Below are the Poisson's ratio and Young's modulus of 8 crystals that contain platinum. None of these numbers comes from experiment. They were all calculated in UPET at the PET-OMat-S level.

```
crystal             Poisson's ratio  Young's modulus (GPa)
Pd3PtSi4 (P4mm)               0.357                  129.7
NiPd2PtSi4 (Pm)               0.332                  157.2
PtGeTeSe (P4/mmm)             0.329                   85.9
Pt4Mo (I4/m)                  0.328                  266.2
Pt4Bi3Sb5 (R3)                0.315                  101.4
NiPtRu2 (C2/m)                0.298                  316.8
TaMn6PtN2 (P4/mmm)            0.230                  214.7
PtSnSe4 (Imma)                0.218                   59.0
```

- For NiPtRu2 the Young's modulus is 316.8 GPa. No crystal in the table goes above that. For PtSnSe4 it is 59.0 GPa, and none goes below.
- In this table, knowing the Poisson's ratio of a crystal tells you little about its Young's modulus. The two are not clearly linked.
- Look at one pair: NiPd2PtSi4 and Pt4Mo. The Poisson's ratio hardly differs (0.332, 0.328). The Young's modulus differs a good deal (157.2 GPa, 266.2 GPa).